## Gap between filled and empty levels, distance to the site's neighbours, maximum atomic spin moment and change in volume per atom of point defects in crystals that contain aluminium

For this exercise I calculated the gap between filled and empty levels, distance to the site's neighbours, maximum atomic spin moment and change in volume per atom of 9 point defects in crystals that contain aluminium with r2SCAN+D3(BJ)-ATM, running the unnamed code, and collected the results in the table below.

\begin{tabular}{lrrrrrr}
\hline
crystal & crystal structure & defect & gap between filled and empty levels (eV) & mean distance to neighbours (Å) & max. spin moment of an atom (μB) & change in volume (\%) \\
\hline
MgAl2O4 & Cmcm & H-doped, cell of 70 atoms & 1.73 & 2.000 & 0.10 & 0.627 \\
AlAs & zinc blende & Nb-doped, cell of 54 atoms & 0.69 & 2.543 & 1.31 & 0.698 \\
NbAlO4 & C2/m & Cd-doped, cell of 36 atoms & 0.57 & 2.156 & 0.37 & 4.014 \\
YAlO3 & Pnma & Sn-doped, cell of 40 atoms & 0.47 & 2.143 & 0.24 & 5.034 \\
Mg2AlAgS4 & I-42m & Cu-doped, cell of 40 atoms & 0.26 & 2.310 & 0.38 & -1.234 \\
Al4Se3S & P3m1 & Zn-doped, cell of 32 atoms & 0.00 & 2.413 & 0.08 & -0.689 \\
ZnAl2O4 & spinel & Ag-doped, cell of 56 atoms & 0.00 & 2.088 & 0.39 & 1.427 \\
AlN & zinc blende & C-doped, cell of 54 atoms & 0.00 & 1.942 & 0.36 & 0.711 \\
Al5In2As4P3 & R3m & Si-doped, cell of 42 atoms & 0.00 & 2.458 & 0.17 & 0.624 \\
\hline
\end{tabular}

I find no clear connection between change in volume per atom and gap between filled and empty levels among these crystals. The 4 crystals that contain oxygen have a mean gap between filled and empty levels of 0.69 eV. For the others the mean is 0.19 eV. H-doped MgAl2O4 and Si-doped Al5In2As4P3 have nearly the same change in volume per atom (0.627 % and 0.624 %) but clearly different gaps between filled and empty levels (1.73 eV and 0.00 eV).